### Band gaps of crystals that contain bromine: calculated values

The table lists the band gaps of 7 crystals that contain bromine, as calculated with HSE06@PBE in GPAW. Relaxation of the crystal structures was carried out earlier with PBEsol. The mean atomic mass is included for reference and follows from the formula rather than from the calculations.

```
crystal,mean atomic mass (u),band gap (eV)
RbTlBr4 (P2_1/c),102,1.683
RbPbI2Br (P4/mmm),125,1.726
Rb2SnBr4Cl2 (I4/mmm),76,2.463
Li3Ag3BrCl5 (P3m1),50,2.850
Rb3NaBr4 (Pm-3m),75,4.998
Cs2BrF (P4/mbm),91,5.257
BaBrClO6 (Cc),39,5.747
```

- The smallest band gap was calculated for RbTlBr4 and the largest for BaBrClO6, with values of 1.683 eV and 5.747 eV respectively.
- A tendency is seen for the mean atomic mass to fall as the band gap rises: a larger band gap mostly goes with a lower mean atomic mass.
- This tendency is not followed by Cs2BrF and Li3Ag3BrCl5. Although Cs2BrF has the larger band gap (5.257 eV, compared with 2.850 eV for Li3Ag3BrCl5), its mean atomic mass of 91 u is higher than the 50 u of Li3Ag3BrCl5.